This table collects calculated effective hole mass, effective electron mass and band gap for 12 crystals that contain yttrium. The calculations were carried out in VASP 6.6.1 with r2SCAN+rVV10. All structures had first been relaxed with r2SCAN, and these relaxed structures were then used for the calculations. Unlike the other columns, the mean atomic mass comes straight from the formula rather than from the calculations.

| crystal | structure | hole mass (mₑ) | electron mass (mₑ) | mean atomic mass (u) | band gap (eV) |
|---|---|---|---|---|---|
| YAl4N5 | I4/mmm | 0.325 | 0.2 | 27 | 1.1 |
| YSc2AlN4 | Cm | 0.503 | 0.3 | 33 | 0.8 |
| YAlO3 | P6_3/mmc | 1.210 | 0.4 | 33 | 4.3 |
| YSc6InN8 | C2/m | 0.402 | 0.3 | 37 | 0.8 |
| Y12SiO20 | I23 | 1.735 | 3.1 | 43 | 3.4 |
| YAl2In2N5 | I-4m2 | 0.769 | 0.2 | 44 | 1.3 |
| YSc2In2N5 | Cmcm | 0.582 | 0.4 | 48 | 1.3 |
| Lu3Y3Ta2O14 | C2 | 1.760 | 1.2 | 63 | 3.9 |
| Y2Si2Se7 | C2/m | 0.582 | 0.3 | 72 | 0.8 |
| CaY2Se4 | spinel | 0.740 | 0.5 | 76 | 2.6 |
| CaY4CdSe8 | F-43m | 0.566 | 0.3 | 81 | 1.7 |
| Y2CdSe4 | spinel | 0.414 | 0.2 | 87 | 1.1 |

There is a general tendency for the effective hole mass to be larger where the band gap is larger. YAl4N5 goes against this. Its band gap is larger than that of YSc2AlN4 (1.1 eV against 0.8 eV), yet its effective hole mass is smaller (0.325 mₑ against 0.503 mₑ). Taking the 3 crystals that contain oxygen on their own gives a mean band gap of 3.9 eV, while the rest of the table averages 1.3 eV.